The 15 crystals of space group P4/mmm that contain sulfur in the table below were calculated with PBE in SIESTA 5.4.2, and for each we give the formation energy and lattice parameter a.

| crystal | formation energy (eV/atom) | a (Å) |
|---|---|---|
| BaCaW2S6 | −1.006 | 4.79 |
| CaW2PbS6 | −0.556 | 4.75 |
| SrLi4S2Br2 | −1.638 | 4.49 |
| BaSnSO2 | −1.703 | 4.30 |
| CsCu4S3 | −0.494 | 3.99 |
| RbCu4S3 | −0.479 | 3.95 |
| NaNbSO2 | −1.986 | 3.95 |
| KCu4S3 | −0.476 | 3.91 |
| NaCu4S3 | −0.402 | 3.84 |
| Ca2SO | −2.413 | 3.78 |
| WSO6 | −0.841 | 3.77 |
| NaVSO2 | −1.672 | 3.74 |
| Cd2SO | −0.679 | 3.68 |
| Ca2Cd2SO3 | −1.851 | 3.66 |
| Zn2Cd2SO3 | −1.038 | 3.37 |

BaCaW2S6 has the largest lattice parameter a in the table, at 4.79 Å, and Zn2Cd2SO3 has the smallest lattice parameter a, at 3.37 Å. The formation energy and the lattice parameter a vary largely independently of each other across the table. Splitting the table, we find a mean lattice parameter a of 4.44 Å for the 3 crystals that contain tungsten and of 3.89 Å for all others. In the series NaCu4S3 3.84 Å, KCu4S3 3.91 Å, RbCu4S3 3.95 Å, CsCu4S3 3.99 Å, where only one element changes down its group, the lattice parameter a increases step by step.